Computed maximum zone-centre phonon frequency without LO shift and c-axis thermal expansion coefficient at 300 K of crystals of space group I4/mmm

This table holds 10 crystals of space group I4/mmm. Its columns give the maximum zone-centre phonon frequency without LO shift and c-axis thermal expansion coefficient at 300 K. All values came from PET-OMAD-S calculations in UPET.

```
crystal,"max. phonon at Γ, no LO shift (cm⁻¹)",c-axis thermal expansion coefficient at 300 K (×10⁻⁶/K)
TaGa3,218,17.74
ScAu2,222,12.77
TaNi3,244,16.67
MoGe2,250,10.90
NbMo2,255,5.52
TaMo2,266,5.82
TiMo2,275,9.10
VSi2,412,9.76
Cs2HgO2,605,6.77
BaO2,885,9.03
```

The maximum zone-centre phonon frequency without LO shift ranged from 218 cm⁻¹ for TaGa3 to 885 cm⁻¹ for BaO2. A higher maximum zone-centre phonon frequency without LO shift generally went with a smaller c-axis thermal expansion coefficient at 300 K. This was a tendency, not a strict rule. The tendency failed for VSi2 and NbMo2. VSi2 had a higher maximum zone-centre phonon frequency without LO shift (412 cm⁻¹ against 255 cm⁻¹). But its c-axis thermal expansion coefficient at 300 K of 9.76 ×10⁻⁶/K was larger than the 5.52 ×10⁻⁶/K of NbMo2. Another case went against the trend. We compared BaO2 with TaMo2. The maximum zone-centre phonon frequency without LO shift was higher for BaO2 (885 cm⁻¹ against 266 cm⁻¹). The c-axis thermal expansion coefficient at 300 K of BaO2 was larger than that of TaMo2, though (9.03 ×10⁻⁶/K against 5.82 ×10⁻⁶/K). TaGa3 and ScAu2 had nearly the same maximum zone-centre phonon frequency without LO shift, 218 cm⁻¹ and 222 cm⁻¹. Their c-axis thermal expansion coefficient at 300 K differed clearly: 17.74 ×10⁻⁶/K against 12.77 ×10⁻⁶/K.